Screening of crystals of space group Imma by formation energy, density and mean nearest-neighbour distance

We ran SevenNet-0 calculations in SevenNet 0.13.0 for 13 crystals of space group Imma. The table gives the resulting formation energy, density and mean nearest-neighbour distance for each of them.

```
crystal    formation energy (eV/atom)  density (g/cm³)  mean nearest-neighbour distance (Å)
SrFePt                         -0.225            9.637                                 2.78
ZnCdGeO4                       -1.369            6.093                                 2.00
SrSnO3                         -2.260            6.125                                 2.17
SrCuPt                         -0.523            9.813                                 2.89
HfTaW                          -0.098           15.544                                 2.85
Sn2BiSbO7                      -1.467            7.427                                 2.15
GaInCdO4                       -1.562            6.486                                 2.09
TiMnCo                         -0.323            7.255                                 2.45
BaPdS2                         -1.036            5.510                                 2.62
MgZnGeO4                       -1.957            5.073                                 1.89
SrRuO3                         -1.800            6.254                                 2.11
ScMnCo                         -0.308            6.404                                 2.54
YMgIr                          -0.532            8.389                                 2.80
```

The mean nearest-neighbour distance and the formation energy follow each other fairly well. A larger mean nearest-neighbour distance usually means a higher formation energy. Compare SrSnO3 with ZnCdGeO4: the mean nearest-neighbour distance is larger for SrSnO3 (2.17 Å against 2.00 Å), while the formation energy is lower (-2.260 eV/atom against -1.369 eV/atom). SrCuPt and SrFePt break the pattern as well: SrCuPt has the larger mean nearest-neighbour distance (2.89 Å against 2.78 Å), yet its formation energy is lower than that of SrFePt (-0.523 eV/atom against -0.225 eV/atom). For the 6 entries that contain oxygen, the mean formation energy comes to -1.736 eV/atom, while the remaining crystals average -0.435 eV/atom.